## Table of minimum direct gaps for crystals that contain aluminium

Calculations with PBEsol in ABINIT give the minimum direct gaps listed below for 16 crystals that contain aluminium. Before these calculations, the structures were relaxed with PBE. The mean atomic masses are obtained from the formulas, not from the calculations.

| crystal | minimum direct gap (eV) | mean atomic mass (u) |
|---|---|---|
| Al2O3 (R-3c) | 5.800 | 20.4 |
| Al2O3 (R3m) | 3.925 | 20.4 |
| LuAl2GaO6 (R3) | 3.686 | 39.5 |
| ScAlN2 (R3m) | 3.066 | 25.0 |
| ScAlO3 (I4/mcm) | 2.779 | 24.0 |
| AlInO3 (R3c) | 2.238 | 38.0 |
| ScAlCu2O4 (P-3m1) | 2.189 | 32.9 |
| GaAlP2 (R3m) | 1.656 | 39.7 |
| AlGaInP3 (Cm) | 1.382 | 50.7 |
| Al3InN4 (P3m1) | 1.328 | 31.5 |
| Sc2AlN3 (I4/mmm) | 0.371 | 26.5 |
| Al3Sb2As (P3m1) | 0.290 | 66.6 |
| AlGaSbP (R3m) | 0.258 | 62.4 |
| AlIn3N4 (Pm) | 0.243 | 53.4 |
| Al2SbAs (P3m1) | 0.215 | 62.7 |
| AlGaSbAs (R3m) | 0.186 | 73.3 |

Among these crystals, the minimum direct gap of Al2O3 (R-3c) is the largest, at 5.800 eV. That of AlGaSbAs is the smallest, at 0.186 eV. In most cases, the crystals with a larger minimum direct gap are those with a lower mean atomic mass. The tendency does not hold for every pair. For LuAl2GaO6, the minimum direct gap is larger than for Sc2AlN3 (3.686 eV and 0.371 eV), but the mean atomic mass is higher (39.5 u and 26.5 u). Similarly, AlInO3 and Al3InN4 do not conform. The minimum direct gap of AlInO3, 2.238 eV, is larger than the 1.328 eV of Al3InN4. Even so, the mean atomic mass of AlInO3 (38.0 u) is higher than that of Al3InN4 (31.5 u). Separating the 6 crystals that contain oxygen from the rest gives a mean minimum direct gap of 3.436 eV for the former and 0.899 eV for the latter.